This table holds calculated values of density, formation energy and volume per atom for 9 crystals that contain palladium. The calculations used MACE-MPA-0 and were run in MACE 0.3.16.

| crystal | structure | density (g/cm³) | formation energy (eV/atom) | volume per atom (Å³) |
|---|---|---|---|---|
| PdIr | P-3m1 | 16.69 | 0.05 | 14.9 |
| TaPd5 | F-43m | 12.10 | -0.07 | 16.3 |
| Ag2PdSn | F-43m | 10.02 | -0.18 | 18.3 |
| CuPdSn2 | Pnnm | 8.40 | -0.28 | 20.1 |
| Nb3Pd4 | I4/mmm | 10.04 | -0.31 | 16.6 |
| NiPd2IrGe2 | P4/nmm | 11.14 | -0.32 | 15.1 |
| PdAsSe | P2_13 | 7.46 | -0.37 | 19.3 |
| BaPdS3 | P6_3/mmc | 4.90 | -0.90 | 23.0 |
| Cs2PdCl4 | P4/mmm | 3.06 | -1.53 | 39.8 |

Crystals with a higher density mostly have a higher formation energy as well. NiPd2IrGe2 and Ag2PdSn go against this tendency. NiPd2IrGe2 has the higher density (11.14 g/cm³ against 10.02 g/cm³), yet its formation energy, -0.32 eV/atom, is lower than that of Ag2PdSn, -0.18 eV/atom. At the top of the formation energy range stands PdIr with 0.05 eV/atom. At the bottom stands Cs2PdCl4 with -1.53 eV/atom.